Computed density of states near the Fermi level and defect formation energy in boron vacancies in crystals that contain boron

Here we consider 13 boron vacancies in crystals that contain boron and report their density of states near the Fermi level and defect formation energy, which were calculated at the r2SCAN level with VASP 6.6.1.

| crystal | crystal structure | defect | DOS within 0.4 eV of the Fermi level (states/eV per atom) | defect formation energy (eV) |
|---|---|---|---|---|
| TiNbB4 | P6/mmm | B vacancy, cell of 53 atoms | 0.215 | 1.358 |
| ThTiB4 | Cmmm | B vacancy (site 1 of 3), cell of 23 atoms | 0.355 | 3.058 |
| Co9Ge4B2 | I-42m | B vacancy, cell of 29 atoms | 0.651 | 1.998 |
| Fe2B | I4/mcm | B vacancy, cell of 23 atoms | 0.564 | 1.693 |
| RhB | NiAs type | B vacancy, cell of 31 atoms | 0.192 | 0.633 |
| LaRh3B2 | P6/mmm | B vacancy, cell of 35 atoms | 0.430 | 0.706 |
| HfB2 | P6/mmm | B vacancy, cell of 53 atoms | 0.121 | 3.403 |
| Lu2AlGaB8 | Amm2 | B vacancy (site 1 of 5), cell of 23 atoms | 0.175 | 2.437 |
| WB | I4_1/amd | B vacancy, cell of 31 atoms | 0.310 | −0.352 |
| GaB6As | C2 | B vacancy (site 3 of 12), cell of 31 atoms | 0.105 | 2.292 |
| Cr3B2 | P4/mbm | B vacancy, cell of 29 atoms | 0.715 | 1.774 |
| WB2 | P6_3/mmc | B vacancy (site 3 of 3), cell of 47 atoms | 0.268 | −0.194 |
| TaB2 | P6/mmm | B vacancy, cell of 23 atoms | 0.251 | −1.386 |

Among these crystals, the B vacancy in HfB2 has the highest defect formation energy, at 3.403 eV, while the B vacancy in TaB2 has the lowest, at −1.386 eV. Knowing the defect formation energy of a crystal in this set says little about its density of states near the Fermi level.